**Distance to the site's neighbours, substitution energy, change in volume per atom and maximum gap near the Fermi level of gallium-doped crystals that contain oxygen**

This table covers 7 gallium-doped crystals that contain oxygen. Its columns give the distance to the site's neighbours, substitution energy, change in volume per atom and maximum gap near the Fermi level. The numbers come from PBEsol calculations run in the unnamed code.

| crystal | crystal structure | defect | mean distance to neighbours (Å) | substitution energy (eV) | change in volume (%) | max. gap near the Fermi level (eV) |
|---|---|---|---|---|---|---|
| ZrSiO4 | I4_1/amd | Ga-doped, cell of 36 atoms | 1.7972 | 6.02 | 1.93 | 4.6 |
| Al2PbO4 | Ama2 | Ga-doped, cell of 42 atoms | 1.8391 | 2.85 | 0.52 | 3.9 |
| LiAlO2 | P4_12_12 | Ga-doped, cell of 32 atoms | 1.8432 | 2.84 | 0.88 | 4.4 |
| Mg3Zn2O5 | R-3m | Ga-doped, cell of 40 atoms | 2.0673 | 0.90 | 1.28 | 2.1 |
| Zn4SiSnO8 | I-4 | Ga-doped, cell of 28 atoms | 1.8792 | 0.07 | 0.92 | 1.5 |
| MgZn5O6 | P3m1 | Ga-doped, cell of 36 atoms | 1.8871 | -0.24 | 0.69 | 0.7 |
| Pt2Bi2O7 | Fd-3m | Ga-doped, cell of 44 atoms | 2.0191 | -3.12 | -0.69 | 0.7 |

Let us start with the distance to the site's neighbours. Ga-doped Mg3Zn2O5 has the largest distance to the site's neighbours in the table, at 2.0673 Å. Ga-doped ZrSiO4 has the smallest, at 1.7972 Å. There is a tendency in the table. Crystals with a larger distance to the site's neighbours generally show a lower substitution energy. It holds for most crystals, but not necessarily for all. Take Ga-doped Mg3Zn2O5 and Ga-doped MgZn5O6 as a counterexample. Their distance to the site's neighbours values are 2.0673 Å and 1.8871 Å. Their substitution energy values are 0.90 eV and -0.24 eV. So Ga-doped Mg3Zn2O5 has the larger distance to the site's neighbours, but its substitution energy is higher.